# Worked example: elastic constant C12, elastic constant C44, volume per atom and longitudinal speed of sound of crystals of space group P3m1

We look at 9 crystals of space group P3m1. The table gives their elastic constant C12, elastic constant C44, volume per atom and longitudinal speed of sound. The values were calculated in MACE 0.3.16 with MACE-MPA-0.

| crystal | C12 (GPa) | C44 (GPa) | volume per atom (Å³) | longitudinal speed of sound (km/s) |
|---|---|---|---|---|
| Mg6TeSe4S | 38 | 15 | 27.60 | 4.7 |
| Mg2SeS | 45 | 17 | 25.16 | 5.2 |
| Al3SbAsP | 49 | 29 | 24.21 | 5.7 |
| Si8Ge3Sn | 51 | 35 | 22.30 | 6.1 |
| Mg2BeSeS2 | 45 | 9 | 21.63 | 5.4 |
| V3Ge2Sn2C3 | 77 | 19 | 16.46 | 4.6 |
| CoPdPt | 160 | 70 | 14.34 | 4.7 |
| MnNiPt | 100 | 75 | 13.78 | 4.4 |
| Co2PtRh | 170 | 62 | 13.30 | 5.1 |

Crystals with a larger volume per atom mostly have a lower elastic constant C12. Compare Al3SbAsP and Mg2BeSeS2. The volume per atom is larger for Al3SbAsP, 24.21 Å³ against 21.63 Å³. Still, the elastic constant C12 of Al3SbAsP is higher, 49 GPa against 45 GPa. Now group the crystals. Those that contain platinum number 3. Their elastic constant C12 averages 143 GPa, against 51 GPa for the others.